## Results for point defects in crystals that contain oxygen: defect formation energy and outward shift of the neighbours

Below are the defect formation energy and outward shift of the neighbours of 11 point defects in crystals that contain oxygen, all calculated with MACE-MPA-0 using MACE 0.3.16.

```
crystal     crystal structure                                                                  defect  defect formation energy (eV)  mean outward shift of neighbours (Å)
GaInCu2O4               P-3m1                              O vacancy (next to 1 Cu), cell of 31 atoms                         4.334                                 −0.49
TiO2                    Fd-3m                                            Ti vacancy, cell of 23 atoms                         6.706                                 −0.08
Ga2CdO4                spinel                                             O vacancy, cell of 27 atoms                         4.128                                 −0.08
Mg3CdO4                    Pm                               O vacancy (site 3 of 4), cell of 31 atoms                         4.980                                 −0.01
Al2Ga2GeO8                 Cm                              Ga vacancy (4-fold site), cell of 25 atoms                         9.167                                  0.07
ScAl3O6                    R3                               O vacancy (site 2 of 2), cell of 39 atoms                         7.009                                  0.11
ZrTiO4                 P2_1/m                               O vacancy (site 3 of 4), cell of 23 atoms                         5.358                                  0.14
SiGeSn2O8                Cmmm                              O vacancy (next to 1 Si), cell of 23 atoms                         3.903                                  0.18
MgZnO2                   R-3m  Mg vacancy, +2.4% biaxial strain in the (0001) plane, cell of 27 atoms                         5.996                                  0.19
HfSiO4                   Cmmm                     O vacancy (next to 1 Hf and 2 Si), cell of 23 atoms                         5.558                                  0.31
BaTiB2O6                  R-3                                             O vacancy, cell of 29 atoms                         5.769                                  0.34
```

There is no clear trend linking the outward shift of the neighbours to the defect formation energy in these results. I split the table into the 3 crystals that contain gallium and the others. The mean outward shift of the neighbours is −0.17 Å in the first group and 0.15 Å in the second. The largest outward shift of the neighbours in the table belongs to the O vacancy in BaTiB2O6 (0.34 Å), the smallest to the O vacancy in GaInCu2O4 (−0.49 Å). Defect energies are for atoms exchanged with the pure elements, and the defects are neutral.